### Band gap, heat capacity at 300 K and shear modulus of crystals of space group I4_1/amd

For each of 11 crystals of space group I4_1/amd, the band gap, heat capacity at 300 K and shear modulus were calculated using PBEsol as implemented in VASP, and the results are collected in the following table.

```
crystal  band gap (eV)  isobaric heat capacity at 300 K (J/(K·mol of atoms))  shear modulus (GPa)
ScPO4             4.68                                                  16.4                84.94
CrB               0.00                                                  17.1               244.27
SnSiO4            2.24                                                  17.2                90.26
GeO2              2.36                                                  17.7                89.20
LuAsO4            3.66                                                  18.7                64.15
ZrTiO4            3.43                                                  18.8                54.92
CaWO4             4.32                                                  19.3                27.01
TiAl              0.00                                                  22.8                55.19
NbAl              0.00                                                  23.2                61.14
Ge2Sn             0.00                                                  23.7                33.09
SiSn2             0.00                                                  24.9                36.02
```

The heat capacity at 300 K and the shear modulus are inversely correlated in this set: a higher heat capacity at 300 K is mostly accompanied by a lower shear modulus. SnSiO4 and ScPO4 provide a counterexample. The heat capacity at 300 K of SnSiO4 is higher (17.2 J/(K·mol of atoms) against 16.4 J/(K·mol of atoms)), but the shear modulus of SnSiO4 is higher (90.26 GPa against 84.94 GPa). With a heat capacity at 300 K of 17.1 J/(K·mol of atoms) for CrB and 17.2 J/(K·mol of atoms) for SnSiO4, the two crystals are almost equal in this respect, but the shear modulus is 244.27 GPa for CrB and 90.26 GPa for SnSiO4. The values of shear modulus span the interval between 27.01 GPa, for CaWO4, and 244.27 GPa, for CrB.